This section collects volume per atom and net spin moment per atom for 13 crystals that contain ruthenium. The values are results of PBE+U calculations carried out with VASP 6.6.1. The mean atomic mass requires no calculation of the crystal. It is obtained from the formula alone. It should be kept in mind that these calculations do not establish whether each crystal can actually be made. Some are known only as computed structures.

```
crystal                volume per atom (Å³)  net moment per atom (μB)  mean atomic mass (u)
GdRuSn (Pnma)                          22.2                       2.4                125.68
Gd2In9Ru5 (I4/mmm)                     20.0                       0.0                115.83
Ba6CoRu2O12 (Cm)                       15.8                       0.1                 60.81
Gd2Ru2O7 (I4_1/amd)                    12.4                       0.0                 57.15
Ba3MnRu2O9 (P6_3/mmc)                  14.2                       0.0                 54.20
Ba2CrRuO6 (I4/mmm)                     13.1                       0.0                 52.37
Sr3NiRu2O9 (Cmcm)                      12.7                       0.4                 44.51
Mn3CdRu4O12 (Im-3)                     10.9                       0.3                 43.67
MnRu2O6 (R-3m)                         10.7                       0.2                 39.23
Ca3NiRu2O9 (Cmcm)                      12.0                       0.0                 35.00
Ca2MnRuO6 (P2_1/c)                     11.6                       0.1                 33.22
LiNiRuO4 (P2_1)                        10.8                       0.0                 32.96
Ca2VRuO6 (P2_1/c)                      11.4                       0.3                 32.82
```

The volume per atom ranges from 10.7 Å³ for MnRu2O6 to 22.2 Å³ for GdRuSn. There is a general tendency for the mean atomic mass to be higher in crystals whose volume per atom is larger.

Not every pair follows the rule. For Ca2VRuO6 the volume per atom is 11.4 Å³ and for MnRu2O6 it is 10.7 Å³, yet the mean atomic mass of Ca2VRuO6 (32.82 u) is lower than that of MnRu2O6 (39.23 u). A further exception appears for Ba2CrRuO6 and Gd2Ru2O7. Here Ba2CrRuO6 has a larger volume per atom, 13.1 Å³ compared with 12.4 Å³, but a mean atomic mass that is lower, 52.37 u compared with 57.15 u. The 3 crystals that contain gadolinium have a mean volume per atom of 18.2 Å³, the others one of 12.3 Å³.